Using UPET with PET-OMat-S, the maximum shift of a host atom and outward shift of the neighbours were calculated for 19 point defects in crystals that contain gallium, and the results are collected below.

| crystal | crystal structure | defect | max. shift of a host atom (Å) | mean outward shift of neighbours (Å) |
|---|---|---|---|---|
| Al2GaIn2P5 | R3m | In vacancy (site 2 of 2), cell of 29 atoms | 0.32 | −0.253 |
| Al2GaAs3 | Imm2 | As vacancy (next to 2 Al and 2 Ga), cell of 29 atoms | 0.24 | −0.185 |
| AlGa2InO6 | R3 | Al-on-In antisite, cell of 40 atoms | 0.25 | −0.177 |
| GaGeTe | – | Te vacancy, sheet, cell of 23 atoms | 0.51 | −0.162 |
| GaInSb2 | P-4m2 | Ga-on-In antisite, cell of 32 atoms | 0.13 | −0.128 |
| Al4GaP5 | Imm2 | P vacancy (next to 3 Al and 1 Ga), cell of 29 atoms | 0.17 | −0.110 |
| Al2Ga3InP6 | Pmm2 | P vacancy (site 6 of 6), cell of 23 atoms | 0.66 | −0.107 |
| GaIn5N6 | P3m1 | N vacancy (site 2 of 6), cell of 35 atoms | 0.09 | −0.070 |
| LuAl2GaO6 | R3 | Al-on-Ga antisite, cell of 40 atoms | 0.08 | −0.063 |
| Al2Ga2InN5 | R3m | N vacancy (next to 4 Al), cell of 29 atoms | 0.06 | 0.040 |
| Al2GaB3N6 | P31m | Ga-on-Al antisite, cell of 36 atoms | 0.06 | 0.045 |
| Ga2SbP | P-4m2 | Ga-on-P antisite, cell of 32 atoms | 0.15 | 0.051 |
| Ga4As3P | P-43m | As-on-P antisite, cell of 32 atoms | 0.07 | 0.073 |
| GaInO3 | R32 | In-on-Ga antisite, cell of 40 atoms | 0.16 | 0.114 |
| Al2GaInN4 | Pm | In-on-Ga antisite, cell of 32 atoms | 0.16 | 0.154 |
| Zn2Al3GaO8 | R-3m | Al vacancy, cell of 27 atoms | 0.23 | 0.198 |
| AlGa3In2P6 | P3m1 | In-on-P antisite (site 5 of 6), cell of 36 atoms | 0.27 | 0.249 |
| Ga2TeSe | – | Te-on-Ga antisite (next to 1 Ga and 3 Te), sheet, cell of 36 atoms | 0.82 | 0.281 |
| AlGa3In2N6 | P3m1 | Ga vacancy (site 1 of 3), cell of 35 atoms | 0.41 | 0.299 |

The maximum shift of a host atom and the outward shift of the neighbours of these crystals do not appear to be related in any systematic way.